Computed density of states near the Fermi level, density and volume per atom of crystals of space group P6_3/mmc

Here are the density of states near the Fermi level, density and volume per atom for 9 crystals of space group P6_3/mmc. All values were calculated with r2SCAN+D3(BJ), using the unnamed plane-wave code.

| crystal | DOS within 0.2 eV of the Fermi level (states/eV per atom) | density (g/cm³) | volume per atom (Å³) |
|---|---|---|---|
| BiI | 1.1 | 6.0 | 46.4 |
| TaTe2 | 0.9 | 8.8 | 27.4 |
| TaSe2 | 0.8 | 8.4 | 22.3 |
| Ti2Sn | 0.5 | 6.7 | 17.8 |
| W2N3 | 0.4 | 12.2 | 11.1 |
| Ag | 0.3 | 10.6 | 16.9 |
| HfP | 0.2 | 9.8 | 17.7 |
| Cu3Sn | 0.2 | 9.4 | 13.7 |
| VTe2 | 0.2 | 6.5 | 25.9 |

The lowest density belongs to BiI, at 6.0 g/cm³. The highest belongs to W2N3, at 12.2 g/cm³. As a rule, a larger volume per atom goes with a lower density in this table, with some exceptions. This does not hold for TaTe2 and Ti2Sn. Although TaTe2 has a larger volume per atom, 27.4 Å³ against 17.8 Å³, its density of 8.8 g/cm³ is higher than the 6.7 g/cm³ of Ti2Sn. The heavier atoms of TaTe2 account for its higher density. They average 145.38 u, against 71.48 u for Ti2Sn, which more than makes up for the larger volume per atom of TaTe2. Ti2Sn and HfP have nearly the same volume per atom (17.8 Å³ and 17.7 Å³), but clearly different densities: 6.7 g/cm³ against 9.8 g/cm³.